Crystals with the cubic perovskite structure: volume per atom and density

Here we compare 15 crystals with the cubic perovskite structure by their volume per atom and density. All values come from calculations with PBE in VASP.

| crystal | volume per atom (Å³) | density (g/cm³) |
|---|---|---|
| AlFeB3 | 11.02 | 3.47 |
| WSiB3 | 11.22 | 7.23 |
| CrSbC3 | 11.93 | 5.84 |
| RbHgH3 | 14.85 | 6.46 |
| BaWF3 | 17.08 | 7.35 |
| HfTiS3 | 19.51 | 5.49 |
| NaRuS3 | 20.55 | 3.56 |
| PdRuGe3 | 21.35 | 6.62 |
| MgPtS3 | 21.51 | 4.87 |
| FeBiSe3 | 22.08 | 7.55 |
| MgSiSe3 | 23.05 | 4.17 |
| GaTlSe3 | 26.74 | 6.35 |
| HoAlTe3 | 30.10 | 6.34 |
| YTiTe3 | 30.32 | 5.69 |
| LaRhS3 | 32.78 | 3.42 |

In this table, the volume per atom and the density show no clear relation. The mean atomic mass divided by the volume per atom determines the density. Expressed in u and Å³, this ratio becomes g/cm³ after multiplication by 1.6605. Compared with measurements, PBE usually gives slightly larger volumes and therefore slightly lower densities.